Maximum shift of a host atom and defect formation energy for oxygen interstitials

I calculated the maximum shift of a host atom and defect formation energy for 9 oxygen interstitials with SevenNet-0, using SevenNet 0.13.0, and list the results below.

| crystal | crystal structure | defect | max. shift of a host atom (Å) | defect formation energy (eV) |
|---|---|---|---|---|
| Na2CuF4 | P2_1/c | O interstitial, cell of 29 atoms | 1.69 | 1.554 |
| Cu2SeO | P-4m2 | O interstitial, cell of 33 atoms | 0.87 | −0.137 |
| ZnCdTe2 | P3m1 | O interstitial, cell of 37 atoms | 0.83 | −0.347 |
| HgZnTe2 | P3m1 | O interstitial, cell of 37 atoms | 0.75 | −0.475 |
| Si5Ge6Sn | P3m1 | O interstitial, cell of 37 atoms | 0.58 | −2.030 |
| Si6Ge3Sn | Imm2 | O interstitial, cell of 31 atoms | 0.46 | −2.547 |
| Zn | hcp | O interstitial, cell of 37 atoms | 0.41 | −0.655 |
| SrSi2 | I4_1/amd | O interstitial, cell of 31 atoms | 0.33 | −3.695 |
| HfN | NiAs type | O interstitial, cell of 37 atoms | 0.29 | −1.276 |

The defect formation energy is highest for the O interstitial in Na2CuF4 and lowest for the O interstitial in SrSi2. I see a general tendency for maximum shift of a host atom and defect formation energy to increase together. The O interstitial in Si5Ge6Sn goes against this. Its maximum shift of a host atom is larger than that of the O interstitial in Zn (0.58 Å against 0.41 Å), yet its defect formation energy is lower (−2.030 eV against −0.655 eV). Averaged over the 3 crystals that contain silicon, the defect formation energy is −2.757 eV. For the rest it is −0.223 eV. All defects here are neutral. Their energies refer to atoms exchanged with the pure elements.